I computed the shear modulus, volume per atom, bulk modulus and minimum optical phonon frequency of 9 crystals of space group Cm at the PET-OMat-S level with UPET 0.3.1, and the table below summarizes the values.

| crystal | shear modulus (GPa) | volume per atom (Å³) | bulk modulus (GPa) | min. optical phonon at Γ (cm⁻¹) |
|---|---|---|---|---|
| Al5InSb4As2 | 29 | 28.8 | 50.9 | 41.1 |
| Al5Cu4Au | 51 | 14.8 | 108.0 | 75.6 |
| Ga5In2Sb5As2 | 26 | 29.8 | 43.4 | 35.6 |
| Sc3CoBC3 | 101 | 11.5 | 164.1 | 199.2 |
| ZnCdHg4S6 | 19 | 25.6 | 52.0 | 26.4 |
| Zr2SiC3 | 92 | 12.4 | 170.4 | 165.7 |
| Fe3CoPd3 | 46 | 13.4 | 139.4 | 90.3 |
| Al3Ga2As3N2 | 52 | 17.8 | 85.9 | 81.3 |
| Al5In3Sb8 | 23 | 32.4 | 43.7 | 30.8 |

The volume per atom and the bulk modulus mostly move in opposite directions in this table: a larger volume per atom usually goes with a lower bulk modulus. For Zr2SiC3 and Sc3CoBC3, the trend is reversed: Zr2SiC3 has the larger volume per atom of the two (12.4 Å³ and 11.5 Å³), but the bulk modulus of Zr2SiC3 (170.4 GPa) is higher than that of Sc3CoBC3 (164.1 GPa).